## Films with (100) faces: calculated density of states near the Fermi level and work function

Calculations with BLYP in SIESTA provide the density of states near the Fermi level and work function of the 10 films with (100) faces compiled below. The crystal structures had been relaxed beforehand with PBEsol.

```
crystal	crystal structure	film	DOS within 0.2 eV of the Fermi level (states/eV per atom)	work function (eV)
NiB(100)	Cmcm	5.8 Å	0.408	4.593
TiGe2(100)	Fddd	3.7 Å	0.655	3.524
ZrTi4N5(100)	C2/m	4.4 Å	0.505	3.457
MnCoSi(100)	Pnma	11.2 Å	0.693	3.373
TiSi(100)	Cmmm	7.3 Å	0.721	3.205
TiNbO4(100)	I-4m2	5.9 Å	0.376	3.199
AlPb(100)	C2/m	5.3 Å	0.565	3.195
Hf4ZnAu(100)	C2/m	22.7 Å	1.017	3.050
Hf2Pd(100)	I4/mmm	8.2 Å	0.796	2.857
LiSc(100)	P4/nmm	4.8 Å	1.144	1.863
```

The smallest work function in the table is that of LiSc(100) (1.863 eV), and the largest work function is that of NiB(100) (4.593 eV). Crystals with a larger work function tend to have a lower density of states near the Fermi level.

Comparing TiGe2(100) with TiNbO4(100) gives a counterexample. The work function of TiGe2(100) (3.524 eV) exceeds that of TiNbO4(100) (3.199 eV), while the density of states near the Fermi level of TiGe2(100) (0.655 states/eV per atom) is higher than that of TiNbO4(100) (0.376 states/eV per atom). With almost equal work function, 3.205 eV for TiSi(100) and 3.199 eV for TiNbO4(100), the two crystals still differ markedly in density of states near the Fermi level, at 0.721 states/eV per atom and 0.376 states/eV per atom.